Calculation of formation energy, lattice parameter a and density for crystals of space group Pmmm that contain sulfur

For 11 crystals of space group Pmmm that contain sulfur, the formation energy, lattice parameter a and density were calculated with PBE using the unnamed plane-wave code, and the values are given below. The mean atomic mass is included for reference and follows from the formula rather than from the calculations.

| crystal | formation energy (eV/atom) | a (Å) | mean atomic mass (u) | density (g/cm³) |
|---|---|---|---|---|
| HfTi2VS8 | -1.0991 | 3.462 | 48 | 3.97 |
| YCd4SbS3O | -0.7334 | 4.946 | 77 | 5.40 |
| MgZnCd2S4 | -0.7064 | 3.788 | 55 | 4.79 |
| SnPb3Se2S2 | -0.5112 | 4.304 | 120 | 7.10 |
| Sn3Pb3Te5S | -0.3363 | 4.520 | 137 | 6.93 |
| Cd3Pb3Te5S | -0.3039 | 4.451 | 136 | 7.29 |
| Zn3Cd3Te5S | -0.2288 | 4.039 | 100 | 6.59 |
| Cd3Ge3Te5S | -0.1920 | 4.213 | 102 | 6.38 |
| SiSn3S8 | -0.1734 | 3.680 | 53 | 3.88 |
| Cd3Hg3Te5S | -0.1626 | 4.203 | 134 | 8.07 |
| Ge3Pb3Te5S | -0.1509 | 4.430 | 126 | 6.83 |

- Where the lattice parameter a is larger, the mean atomic mass is mostly higher too.
- An exception is found in YCd4SbS3O and Cd3Hg3Te5S: the lattice parameter a of YCd4SbS3O is larger (4.946 Å against 4.203 Å), yet its mean atomic mass is lower (77 u against 134 u).
- The largest lattice parameter a in the table is found for YCd4SbS3O (4.946 Å), the smallest for HfTi2VS8 (3.462 Å).